Change in volume per atom and distance to the site's neighbours of point defects in crystals that contain arsenic

The change in volume per atom and distance to the site's neighbours below are computed values. We got them with PET-OMAD-S+D3(BJ) in UPET, for 9 point defects in crystals that contain arsenic.

| crystal | crystal structure | defect | change in volume (%) | mean distance to neighbours (Å) |
|---|---|---|---|---|
| In2AsP | Pm | Ga-doped, cell of 24 atoms | −1.79 | 2.4219 |
| GaBAs2 | R3m | Cd-doped, cell of 28 atoms | 0.84 | 2.4742 |
| GaAs | Cmc2_1 | C-doped, +1% biaxial strain in the (10-10) plane, cell of 32 atoms | −2.03 | 2.0374 |
| AlAs | wurtzite | 5.56% Zn | 0.07 | 2.4143 |
| AlGa5As4P2 | Pmm2 | Si-doped, cell of 24 atoms | −0.71 | 2.3182 |
| AlGaIn2As4 | R3m | Si-doped, cell of 32 atoms | −0.28 | 2.4201 |
| Al4As2PN | Cm | Sb-doped, cell of 32 atoms | 2.08 | 2.5650 |
| Al2Ga3SbAs4 | R3m | C-doped, cell of 30 atoms | −4.09 | 2.0182 |
| Ga3SbAs2 | P3m1 | Si-doped, cell of 24 atoms | −0.48 | 2.3717 |

The distance to the site's neighbours runs from 2.0182 Å for C-doped Al2Ga3SbAs4 up to 2.5650 Å for Sb-doped Al4As2PN. Now compare the distance to the site's neighbours with the change in volume per atom. A larger distance to the site's neighbours mostly comes with a larger change in volume per atom. But look at Ga-doped In2AsP and AlAs with 5.56% Zn. Ga-doped In2AsP has the larger distance to the site's neighbours, 2.4219 Å against 2.4143 Å. Yet its change in volume per atom is smaller: −1.79 % against 0.07 %. Average the distance to the site's neighbours over the 6 crystals that contain gallium. You get 2.2733 Å. Over the rest, 2.4671 Å.